Calculated densities of states near the Fermi level of crystals of three elements

Calculations with r2SCAN+rVV10 in the unnamed plane-wave code gave the densities of states near the Fermi level listed here for 12 crystals of three elements. The mean atomic mass followed directly from the chemical formula.

```
crystal            mean atomic mass (u)  DOS within 0.2 eV of the Fermi level (states/eV per atom)
ZnBe6Ni (R-3m)                       22                                                       0.18
ZrNi2Si2 (I4/mmm)                    53                                                       0.55
NbNi2Si2 (I4/mmm)                    53                                                       0.54
CuSn3O4 (Amm2)                       60                                                       0.22
CdSn3O4 (Amm2)                       67                                                       0.03
HfNi2Si2 (I4/mmm)                    70                                                       0.50
TaNi2Si2 (I4/mmm)                    71                                                       0.46
AlCuRu2 (Heusler)                    73                                                       1.14
AlCuPd2 (I4/mmm)                     76                                                       0.23
Ta2CN (Cmc2_1)                       97                                                       0.50
AlCuPt2 (I4/mmm)                    120                                                       0.23
SiGe2Pb3 (P3m1)                     132                                                       0.11
```

No clear relation between density of states near the Fermi level and mean atomic mass showed up in this table. The density of states near the Fermi level ranged from 0.03 states/eV per atom for CdSn3O4 to 1.14 states/eV per atom for AlCuRu2.